Below are calculated values of the Poisson's ratio, Young's modulus and transverse speed of sound for 13 crystals that contain tin. The method is MACE-MPA-0, and the program is MACE 0.3.16.

```
crystal                Poisson's ratio  Young's modulus (GPa)  transverse speed of sound (km/s)
Ba2TiSnO6 (P4/mmm)               0.244                    225                             3.730
SiGe2SnO8 (Cmmm)                 0.246                    322                             4.703
BaSrZrSnO6 (P4_2/mmc)            0.253                    210                             3.734
Si14Ge4SnC (P1)                  0.265                     98                             3.415
CaMgSnPBr3 (Pmmm)                0.286                     44                             2.124
ZrSnH4 (R-3m)                    0.296                    117                             2.716
SiSn5C6 (P31m)                   0.314                    157                             3.089
ZnCdSnO4 (Pmma)                  0.341                    123                             2.674
InCu6Sn (P4/mmm)                 0.342                    105                             2.103
AuSnAs (C2)                      0.346                     35                             1.270
MnSnN2 (C2/m)                    0.355                    107                             2.382
Hf4TiSi2SnO16 (P-4m2)            0.356                    174                             3.055
CuAgAu4Sn6 (P3m1)                0.395                     42                             1.225
```

Crystals with a higher Young's modulus mostly have a higher transverse speed of sound as well. There are exceptions. The tendency fails for ZnCdSnO4 and Si14Ge4SnC. Of the two, ZnCdSnO4 has the higher Young's modulus, with 123 GPa against 98 GPa. But the transverse speed of sound of ZnCdSnO4 is lower: 2.674 km/s against 3.415 km/s. Of all crystals in the table, SiGe2SnO8 has the highest Young's modulus, at 322 GPa. The lowest Young's modulus belongs to AuSnAs, at 35 GPa. The mean Young's modulus is 211 GPa for the 5 crystals that contain oxygen. It is 88 GPa for the remaining crystals.